We ran PBEsol calculations in SIESTA for 14 crystals of four elements. The table shows the resulting densities of states near the Fermi level. The structures used here come from an earlier relaxation with r2SCAN, which is another method. The mean atomic mass is not a calculated result. It follows from the formula.

```
crystal	DOS within 0.2 eV of the Fermi level (states/eV per atom)	mean atomic mass (u)
BaHg2AsP (P4mm)	0.088	128.9
Y4GaAgHg2 (R-3m)	0.959	116.8
ZrTa2MoC2 (P3m1)	0.575	95.5
AlBiAsP (R3m)	0.282	85.5
TaWMoN3 (R3)	0.486	83.8
ZrHf2TiSi4 (Pmm2)	0.442	76.1
Zr3Hf2CN4 (R-3m)	0.316	69.9
Cd3Ge3B2C2 (P-6m2)	0.343	60.1
Ba2TiTaO6 (Fm-3m)	0.214	59.9
BaSrRu2O6 (P4/mmm)	1.077	52.3
TiAl2NiCu4 (Pmmm)	0.597	51.8
K2NbBiO6 (Pmm2)	0.272	47.6
Si3GeSnC3 (Cm)	0.091	39.0
SrNbAl2O6 (R32)	0.481	33.0
```

In this table, density of states near the Fermi level and mean atomic mass show no clear relation. TaWMoN3 and SrNbAl2O6 have almost the same density of states near the Fermi level, 0.486 states/eV per atom and 0.481 states/eV per atom. Their mean atomic mass differs clearly: 83.8 u for TaWMoN3, 33.0 u for SrNbAl2O6. The density of states near the Fermi level spans from 0.088 states/eV per atom for BaHg2AsP to 1.077 states/eV per atom for BaSrRu2O6.